### Surface energy and mean nearest-neighbour distance across films that contain nitrogen

Calculations with PBEsol, run in GPAW, supply the surface energy and mean nearest-neighbour distance of the 13 films that contain nitrogen in the table.

```
crystal           crystal structure    film  surface energy (J/m²)  mean nearest-neighbour distance (Å)
KCSN(010)                      Pbcm   6.6 Å                    0.2                               1.6848
AlIn2P2N(11-20)                P3m1   3.8 Å                    0.6                               2.1837
Ca3BN3(110)                  P4/mmm   5.0 Å                    0.7                               1.8686
Cd2NF(11-20)                   R-3m   3.5 Å                    0.9                               2.1993
YInN2(110)                   P4/mmm  11.9 Å                    0.9                               2.3260
YScInN3(010)                   Imm2   9.4 Å                    1.0                               2.2549
GeSnN2(010)                    Ima2   3.8 Å                    1.2                               1.8813
TaWN2(11-20)                   P3m1   7.6 Å                    1.5                               1.9928
ScInN2(11-20)                  P3m1   7.1 Å                    1.5                               2.0528
AlN(001)                  rock salt   8.1 Å                    1.5                               2.0158
Al2CuSiN4(11-20)              P-6m2   4.7 Å                    2.0                               1.8230
TaNbN(11-20)                   P3m1   6.2 Å                    3.0                               2.0751
NbN(11-20)                  WC type  10.3 Å                    3.2                               2.1491
```

Across the table, the surface energy and the mean nearest-neighbour distance appear unrelated. KCSN(010) has the lowest surface energy of the set and NbN(11-20) the highest, with 0.2 J/m² and 3.2 J/m².